This table covers 8 crystals that contain oxygen. Their minimum optical phonon frequency, maximum zone-centre phonon frequency without LO shift and formation energy were calculated with PBE using Quantum ESPRESSO.

```
crystal    structure  min. optical phonon at Γ (cm⁻¹)  max. phonon at Γ, no LO shift (cm⁻¹)  formation energy (eV/atom)
HfSiO4      I4_1/amd                            145.3                                982.83                      −3.191
SnO2          P3_221                             93.4                                754.49                      −1.250
NaIO4         I4_1/a                             84.8                                808.98                      −0.630
MgZn2CdO4         Cm                             67.8                                532.52                      −1.585
LaCuSO        P4/nmm                             57.6                                452.73                      −2.043
NbBiO4          P2/c                             51.9                                719.44                      −2.117
Ba2NbAlO6     P4/mmm                            −85.0                                649.47                      −2.870
RbIO4          F-43m                            −96.9                                810.18                      −0.612
```

No clear relation between minimum optical phonon frequency and formation energy appears in this table. Of the crystals listed, RbIO4 has the highest formation energy, −0.612 eV/atom, and HfSiO4 the lowest, −3.191 eV/atom.

In the phonon table, a negative frequency denotes an imaginary mode. Such a mode shows that the structure is not stable in this form.